Table of electron affinity, ionisation energy and minimum direct gap across sheets that contain tellurium

Using HSE03 in VASP, we computed the electron affinity, ionisation energy and minimum direct gap of 6 sheets that contain tellurium. The table summarizes what came out. The structures used here were first relaxed with PBE+D3(BJ). The tabulated values were then calculated on those fixed structures.

```
crystal,form,electron affinity (eV),ionisation energy (eV),minimum direct gap (eV)
InTe,"parallel, Te over Te",3.78,5.48,1.740
Sb2Te3,3 layers,4.33,4.71,0.377
BiSbTe3,single layer,4.22,5.29,1.258
Bi2Te3,2 layers,4.38,5.15,0.796
BiSb7Te12,single layer,4.10,5.09,1.080
Bi3SbTe6,single layer,4.30,5.51,1.421
```

The ionisation energy spans a range from 4.71 eV for Sb2Te3 up to 5.51 eV for Bi3SbTe6. Sorting by ionisation energy and by minimum direct gap gives broadly similar orders, since crystals with a higher ionisation energy tend to have a larger minimum direct gap. When Bi2Te3 and BiSb7Te12 are compared, the tendency is reversed: Bi2Te3 has the higher ionisation energy, 5.15 eV against 5.09 eV, yet its minimum direct gap is smaller, 0.796 eV against 1.080 eV.